This table holds 13 films with (100) faces. Each row gives the ionisation energy and minimum direct gap, calculated with r2SCAN in GPAW. The crystal structures come from an earlier relaxation with PBEsol.

| crystal | crystal structure | film | ionisation energy (eV) | minimum direct gap (eV) |
|---|---|---|---|---|
| Ba5P4(100) | Pnma | 8.3 Å | 2.1 | 0.81 |
| GaIn4P5(100) | Imm2 | 8.2 Å | 5.5 | 1.55 |
| Ga2AsP(100) | Pmn2_1 | 7.9 Å | 5.4 | 1.45 |
| Al2GaP3(100) | I-4m2 | 5.8 Å | 5.8 | 0.85 |
| Si3Ge(100) | Pmn2_1 | 11.6 Å, H-capped | 4.7 | 1.17 |
| Ga4InAs5(100) | I-4 | 4.6 Å | 4.9 | 0.70 |
| Al4GaAs5(100) | Imm2 | 4.0 Å | 5.8 | 2.19 |
| GaIn2As3(100) | I-4m2 | 6.3 Å | 5.1 | 1.04 |
| AlGaS3(100) | C2/m | 22.7 Å | 6.5 | 1.19 |
| HfO2(100) | P4_2/nmc | 10.7 Å | 6.0 | 4.34 |
| HfTiO4(100) | I-4m2 | 3.9 Å | 7.5 | 4.50 |
| SiGe3(100) | P-4m2 | 13.9 Å, H-capped | 4.5 | 1.08 |
| AlGa2As2P(100) | I-4m2 | 4.0 Å | 5.7 | 2.01 |

The minimum direct gap ranges from 0.70 eV for Ga4InAs5(100) to 4.50 eV for HfTiO4(100). The table shows a trend. The minimum direct gap is usually larger in crystals whose ionisation energy is higher. Ga2AsP(100) has an ionisation energy of 5.4 eV and a minimum direct gap of 1.45 eV. Al2GaP3(100) has a higher ionisation energy, 5.8 eV. Its minimum direct gap, 0.85 eV, is nonetheless smaller. This pair goes against the trend.